We report maximum shift of a host atom, outward shift of the neighbours and defect formation energy of 8 oxygen vacancies, all computed with PBE using Quantum ESPRESSO 7.5.

```
crystal     crystal structure                                               defect  max. shift of a host atom (Å)  mean outward shift of neighbours (Å)  defect formation energy (eV)
V2Mn2O7                  C2/m            O vacancy (4-fold site), cell of 32 atoms                           0.57                                   0.2                           4.2
Ba2SrTi3O9               P4mm            O vacancy (site 6 of 6), cell of 29 atoms                           0.38                                   0.4                           5.1
MnSiO4                   Cmmm  O vacancy (next to 1 Mn and 2 Si), cell of 35 atoms                           0.36                                   0.2                           3.1
Ta3NbO10                   Pm           O vacancy (site 2 of 10), cell of 27 atoms                           0.29                                   0.1                           5.5
GeO2                 I4_1/amd                          O vacancy, cell of 29 atoms                           0.21                                   0.1                           1.7
KTaO3        cubic perovskite                          O vacancy, cell of 34 atoms                           0.14                                   0.1                           5.8
Hf3TiO8                  C222            O vacancy (site 1 of 3), cell of 35 atoms                           0.11                                   0.0                           6.0
ZrHfO4                     Pc            O vacancy (site 1 of 4), cell of 23 atoms                           0.06                                   0.0                           6.1
```

Extremes of defect formation energy: the O vacancy in ZrHfO4 at 6.1 eV and the O vacancy in GeO2 at 1.7 eV. Defect formation energy and maximum shift of a host atom tend to move in opposite directions across the table. The trend does not hold for the O vacancy in Ba2SrTi3O9 and the O vacancy in GeO2: with a higher defect formation energy (5.1 eV against 1.7 eV), the O vacancy in Ba2SrTi3O9 has a larger maximum shift of a host atom (0.38 Å against 0.21 Å). All defects are neutral. Their energies are for atom exchange with the pure elements.